Shear modulus, elastic constant C12 and elastic constant C44 computed for a set of crystals that contain oxygen

For 13 crystals that contain oxygen, the shear modulus, elastic constant C12 and elastic constant C44 were calculated with SevenNet-l3i5 in SevenNet and are given in the table. The mean atomic mass follows from the chemical formula alone.

| crystal | mean atomic mass (u) | shear modulus (GPa) | C12 (GPa) | C44 (GPa) |
|---|---|---|---|---|
| Sr2SiO4 (I4/mmm) | 38.19 | 71.51 | 89.71 | 68 |
| MnGaInO4 (R3m) | 43.35 | 39.73 | 102.17 | 35 |
| Ba3TaRu2O9 (P4/mmm) | 62.60 | 67.76 | 117.62 | 68 |
| LuAl3O6 (R3) | 35.19 | 101.24 | 157.63 | 99 |
| Hf4H7O (P-43m) | 61.42 | 5.86 | 162.33 | 2 |
| WMoO6 (P4/mmm) | 46.97 | 110.28 | 34.20 | 57 |
| Mg3ScGaO6 (R3m) | 25.78 | 57.16 | 113.99 | 57 |
| La2CoO4 (I4/mmm) | 57.25 | 38.40 | 78.18 | 30 |
| SrCa3O4 (R-3m) | 33.98 | 63.25 | 55.27 | 65 |
| ZnSn3O4 (Pm-3m) | 60.69 | 22.16 | 117.36 | 19 |
| Ca2SiCO6 (R32) | 21.62 | 29.36 | 57.11 | 28 |
| Ca3HgO4 (P4/mmm) | 48.10 | 54.95 | 64.66 | 54 |
| MgCu2SiO4 (P-3m1) | 30.43 | 39.94 | 127.20 | 25 |

Of all entries, WMoO6 has the highest shear modulus (110.28 GPa) and Hf4H7O the lowest shear modulus (5.86 GPa). Most crystals with a higher elastic constant C44 also show a higher shear modulus. An exception appears when Ba3TaRu2O9 is compared with WMoO6. With an elastic constant C44 of 68 GPa against 57 GPa, Ba3TaRu2O9 has the higher elastic constant C44, while its shear modulus (67.76 GPa) is lower than that of WMoO6 (110.28 GPa).